Listed below are 10 point defects in crystals that contain oxygen with their gap between filled and empty levels, change in volume per atom and substitution energy, as obtained from r2SCAN+rVV10 calculations in the unnamed plane-wave code.

```
crystal    crystal structure                      defect  gap between filled and empty levels (eV)  change in volume (%)  substitution energy (eV)
ZrO2                  P2_1/c  Sn-doped, cell of 24 atoms                                       3.9                 0.204                     6.083
LiNbO3                   R3c  Sn-doped, cell of 40 atoms                                       0.0                 4.891                     5.041
TiO2                I4_1/amd  La-doped, cell of 30 atoms                                       0.0                 7.311                     3.767
GaBO3                   R-3c  Si-doped, cell of 40 atoms                                       0.0                 3.358                     3.290
Sr4SnO6                 R-3c  Bi-doped, cell of 44 atoms                                       0.5                 1.661                     3.256
Ba2SnO4               I4/mmm  Pb-doped, cell of 35 atoms                                       2.9                 1.537                     2.880
La2MgCoO6                R-3  Ir-doped, cell of 40 atoms                                       0.0                 1.859                     0.939
PbTiO3                  P4mm  Si-doped, cell of 40 atoms                                       0.6                 1.167                     0.897
PbO                     Pbcm  Ga-doped, cell of 32 atoms                                       1.2                −1.340                     0.355
TiZnO3                   R3c  Zr-doped, cell of 40 atoms                                       3.3                 1.825                    −0.677
```

The table shows a tendency for the change in volume per atom to be smaller in crystals whose gap between filled and empty levels is larger. An exception is Zr-doped TiZnO3: its gap between filled and empty levels is larger than that of Si-doped PbTiO3 (3.3 eV against 0.6 eV), but its change in volume per atom is larger (1.825 % against 1.167 %).